### Crystals of space group P-6m2, with calculated density of states near the Fermi level and degree of spin polarisation near the Fermi level

For 8 crystals of space group P-6m2 we calculated the density of states near the Fermi level and degree of spin polarisation near the Fermi level with LDA, using Quantum ESPRESSO, and collected the results in the table below. The atomic positions and cell shapes were taken from a prior relaxation with PBEsol.

| crystal | DOS within 0.2 eV of the Fermi level (states/eV per atom) | degree of spin polarisation (%) |
|---|---|---|
| MnGa2SiO6 | 0.2 | 7.1 |
| CoNi2Ru | 1.4 | 35.9 |
| V2SbTe | 0.9 | 34.8 |
| Ca3VAs2C | 0.7 | 11.9 |
| CoNi2Cu | 1.2 | 69.8 |
| CoNi2Pd | 1.2 | 70.4 |
| Cr2SbTe | 0.7 | 25.7 |
| La2MoN2O2 | 0.5 | 2.0 |

CoNi2Pd has the highest degree of spin polarisation near the Fermi level in the table, at 70.4 %. The lowest degree of spin polarisation near the Fermi level belongs to La2MoN2O2, at 2.0 %. As a rule, the degree of spin polarisation near the Fermi level is higher where the density of states near the Fermi level is higher. This is a tendency, not a strict law.

Compare CoNi2Ru with CoNi2Pd. Although CoNi2Ru has the higher density of states near the Fermi level (1.4 states/eV per atom, against 1.2 states/eV per atom), its degree of spin polarisation near the Fermi level of 35.9 % is lower than the 70.4 % of CoNi2Pd. If you separate the 3 crystals that contain cobalt from the others, their mean degree of spin polarisation near the Fermi level is 58.7 %, against 16.3 % for the remainder.